### Computed defect formation energy, gap between filled and empty levels and maximum shift of a host atom across point defects in crystals that contain tin

For 9 point defects in crystals that contain tin, the defect formation energy, gap between filled and empty levels and maximum shift of a host atom were calculated in SIESTA at the PBEsol level and are listed below.

```
crystal     crystal structure                                                                        defect  defect formation energy (eV)  gap between filled and empty levels (eV)  max. shift of a host atom (Å)
Sn6Te2SeS3               C2/m                                              S interstitial, cell of 25 atoms                         1.621                                      0.00                          0.900
Hf2SnS6                     –                    S vacancy (next to 1 Hf and 2 Sn), sheet, cell of 26 atoms                         1.689                                      0.54                          0.536
SnC                    P6_3mc                                     C vacancy (site 1 of 2), cell of 31 atoms                         1.909                                      0.00                          0.122
KSnP                   P6_3mc                                                   K vacancy, cell of 23 atoms                         1.925                                      0.00                          0.059
SnSiO4                   Cmmm  Sn-on-Si antisite, +0.8% biaxial strain in the (001) plane, cell of 24 atoms                         3.567                                      1.68                          0.225
Hf2SiSnO8               I-4m2                             Sn-on-Hf antisite (8-fold site), cell of 24 atoms                         6.923                                      2.37                          0.073
Ca3SnO                  Pm-3m                                                   O vacancy, cell of 34 atoms                         7.169                                      0.00                          0.066
Ba3ZrSnO7                I4mm                                    Ba vacancy (site 1 of 3), cell of 23 atoms                         9.048                                      0.00                          0.105
SnO2                 P4_2/mnm                                                  Sn vacancy, cell of 23 atoms                        11.862                                      0.00                          0.058
```

The highest defect formation energy in the table belongs to the Sn vacancy in SnO2 (11.862 eV), the lowest to the S interstitial in Sn6Te2SeS3 (1.621 eV). By and large, defect formation energy decreases as maximum shift of a host atom increases across these crystals.

One exception: the Ba vacancy in Ba3ZrSnO7 has the larger maximum shift of a host atom (0.105 Å against 0.059 Å for the K vacancy in KSnP), yet its defect formation energy (9.048 eV) is higher than that of the K vacancy in KSnP (1.925 eV). With a maximum shift of a host atom of 0.059 Å for the K vacancy in KSnP and 0.058 Å for the Sn vacancy in SnO2, the two are close in maximum shift of a host atom. Their defect formation energies, 1.925 eV and 11.862 eV, are not. Of the crystals in the table, 5 contain oxygen. Their mean defect formation energy is 7.714 eV, compared with 1.786 eV for the remainder. Defect energies here are for neutral defects, with atoms exchanged with the pure elements.